We calculated the elastic constant C12, minimum optical phonon frequency and mean nearest-neighbour distance of 11 crystals of space group I4/mmm with PET-OMat-S, using UPET 0.3.1, and collected the results in the table below.

```
crystal	C12 (GPa)	min. optical phonon at Γ (cm⁻¹)	mean nearest-neighbour distance (Å)
SnPb2SeS2	52	-38	2.982
SrMnBiAs	2	35	2.929
Ta3Mo2	157	68	2.777
GdHf2Ge2	73	87	2.762
TaRe2	213	103	2.741
FeCo4Pt3	46	39	2.631
Co3Pd2Pt2	102	57	2.583
VNi2	225	205	2.469
AlCo2Cu2	139	163	2.454
ZrCu2Si2	102	146	2.435
Ni2Mo3Si10	117	83	2.417
```

The elastic constant C12 mostly goes up with the minimum optical phonon frequency. ZrCu2Si2 and Ta3Mo2 are an exception. ZrCu2Si2 has a higher minimum optical phonon frequency than Ta3Mo2 (146 cm⁻¹ and 68 cm⁻¹), but a lower elastic constant C12 (102 GPa and 157 GPa). By elastic constant C12, VNi2 comes out on top with 225 GPa and SrMnBiAs at the bottom with 2 GPa.

Read any negative entry as an imaginary frequency. A mode like that tells us this form of the structure is not stable.